**Calculated elastic constant C11, elastic constant C33 and Young's modulus of crystals of space group R-3m**

I calculated the elastic constant C11, elastic constant C33 and Young's modulus of 18 crystals of space group R-3m with PBEsol, running the unnamed code, and set out the values in the table below.

| crystal | C11 (GPa) | C33 (GPa) | Young's modulus (GPa) |
|---|---|---|---|
| LuZrN2 | 453.9 | 427.2 | 409.8 |
| ScZrN2 | 471.2 | 446.8 | 421.7 |
| Ti3N2 | 414.7 | 423.3 | 257.1 |
| BaPbO2 | 53.2 | 166.4 | 42.7 |
| Zr3Ge3N8 | 318.2 | 372.2 | 202.7 |
| PdIrO2 | 262.6 | 386.8 | 139.0 |
| Ga3AlN4 | 510.1 | 554.1 | 404.8 |
| SiGe4 | 150.6 | 158.9 | 127.2 |
| ThB2C | 421.5 | 346.3 | 317.1 |
| La2Ag17 | 143.3 | 158.7 | 77.1 |
| V3Mo2 | 330.4 | 289.3 | 205.6 |
| La2Mg17 | 78.6 | 82.3 | 69.2 |
| Y4GaAgHg2 | 120.9 | 127.5 | 78.0 |
| ScHfN2 | 490.7 | 464.6 | 443.0 |
| Y4Se3 | 124.3 | 112.5 | 93.7 |
| In4C3 | 200.2 | 166.8 | 142.9 |
| AlIn3N4 | 348.5 | 400.6 | 279.2 |
| HfGe5N8 | 433.6 | 390.9 | 336.8 |

The elastic constant C33 ranges from 82.3 GPa for La2Mg17 to 554.1 GPa for Ga3AlN4. Looking down the table, I see that the crystals with a higher elastic constant C33 mostly show a higher elastic constant C11 too. I note an exception in BaPbO2 and Y4Se3. Although BaPbO2 has a higher elastic constant C33 (166.4 GPa) than Y4Se3 (112.5 GPa), its elastic constant C11 of 53.2 GPa is lower than the 124.3 GPa found for Y4Se3.